### Volume per atom and density across crystals that contain selenium

Below, 14 crystals that contain selenium are compared by their volume per atom and density. Every entry is a calculated result, obtained with PBE in VASP.

| crystal | structure | volume per atom (Å³) | density (g/cm³) |
|---|---|---|---|
| H2Se | antifluorite | 9.78 | 4.58 |
| WSe | NiAs type | 16.56 | 13.18 |
| Be3CdSe | Pm-3m | 17.14 | 4.23 |
| Be2Se3 | Imm2 | 19.35 | 4.38 |
| Sc5SbSe2 | Cmcm | 20.64 | 5.08 |
| TaCuSe3 | P4mm | 22.48 | 7.11 |
| MgCd2Se3 | I4/mmm | 22.86 | 5.88 |
| As2Se | antifluorite | 23.26 | 5.45 |
| ZnSe7 | P3m1 | 24.91 | 5.15 |
| As2Se | rutile | 24.95 | 5.08 |
| Sn4SeS3 | Pm | 26.18 | 5.15 |
| GeSe3 | I4/mmm | 26.79 | 4.80 |
| CdHg2Se3 | I-4m2 | 30.48 | 6.82 |
| K3Ca3Se | Pm-3m | 52.25 | 1.44 |

The density and the volume per atom appear to vary independently of each other within this set. To obtain the density, the mean atomic mass is divided by the volume per atom. Using u for the mass and Å³ for the volume, the quotient is multiplied by 1.6605. This gives the density in g/cm³. The volume per atom ranges from 9.78 Å³ for H2Se to 52.25 Å³ for K3Ca3Se.

Volumes calculated with PBE are usually slightly larger than measured. This makes the densities slightly too low.